**Calculated band gap and maximum zone-centre phonon frequency without LO shift of crystals of three elements**

For 17 crystals of three elements, the band gap and maximum zone-centre phonon frequency without LO shift were calculated with optB88-vdW using SIESTA. The results are given in the table.

```
crystal      structure  band gap (eV)  max. phonon at Γ, no LO shift (cm⁻¹)
GeBi2Te4          R-3m           0.64                                 151.1
YPtBi     half-Heusler           0.00                                 155.6
Cd2AsBr            R3m           0.00                                 207.2
TaBiBr8           P2/m           0.55                                 243.3
Na2CuCl3         P-3m1           1.96                                 254.6
La2PN           P4/mmm           0.00                                 264.8
InCuCl4           C2/m           0.42                                 279.2
BaClF           P4/nmm           5.83                                 286.9
LiBiCl4           C2/m           2.68                                 295.8
RuMoSi    half-Heusler           0.00                                 307.0
ZrSnCl6          P-31m           2.36                                 327.4
CaZnO2           P-4m2           1.32                                 477.0
CaZnO2        I4_1/amd           2.48                                 498.8
Zn2CdO3         P6_3mc           0.19                                 573.0
HfIN              R-3m           0.85                                 598.0
GeSnO3            Amm2           0.91                                 670.9
B2PN             P-6m2           0.00                                1329.6
```

The band gap and the maximum zone-centre phonon frequency without LO shift show no systematic relation here. The highest maximum zone-centre phonon frequency without LO shift in the table is found for B2PN, with 1329.6 cm⁻¹. The lowest maximum zone-centre phonon frequency without LO shift is that of GeBi2Te4, with 151.1 cm⁻¹. Grouping the table by whether the crystals contain nitrogen gives a mean maximum zone-centre phonon frequency without LO shift of 730.8 cm⁻¹ for those 3 crystals and 337.7 cm⁻¹ for the others.